Listed below are 10 crystals that contain caesium together with their density, mean nearest-neighbour distance and effective electron mass, as calculated with PBE in VASP.

<table>
<tr><th>crystal</th><th>density (g/cm³)</th><th>mean nearest-neighbour distance (Å)</th><th>electron mass (mₑ)</th></tr>
<tr><td>CsRbCa2Y2Te6 (C2/m)</td><td>4.1</td><td>3.1465</td><td>0.844</td></tr>
<tr><td>CsRbPtBr3Cl3 (R3m)</td><td>4.1</td><td>2.7199</td><td>0.784</td></tr>
<tr><td>CsTlPtBr3Cl3 (R3m)</td><td>4.9</td><td>2.6684</td><td>0.748</td></tr>
<tr><td>Cs2Ca2Br3Cl3 (P-6m2)</td><td>3.0</td><td>3.0247</td><td>0.513</td></tr>
<tr><td>Cs2HgPbF6 (P4/mmm)</td><td>5.9</td><td>2.5376</td><td>0.508</td></tr>
<tr><td>CsTl3Pb4Br12 (Pm)</td><td>5.5</td><td>3.0827</td><td>0.478</td></tr>
<tr><td>Cs4Te5Se (Cm)</td><td>4.4</td><td>3.1495</td><td>0.437</td></tr>
<tr><td>Cs5RbI6 (P2/m)</td><td>4.2</td><td>3.9910</td><td>0.297</td></tr>
<tr><td>CsRbInAgCl6 (F-43m)</td><td>3.6</td><td>2.8175</td><td>0.271</td></tr>
<tr><td>Cs2AgBi (Cmcm)</td><td>5.2</td><td>3.3877</td><td>0.186</td></tr>
</table>

Of the crystals in the table, Cs2HgPbF6 has the highest density, at 5.9 g/cm³, and Cs2Ca2Br3Cl3 the lowest, at 3.0 g/cm³. No clear connection between the effective electron mass and the density emerges from these data. Whether every crystal listed here can be made is not something these calculations can answer, and some are known only on paper.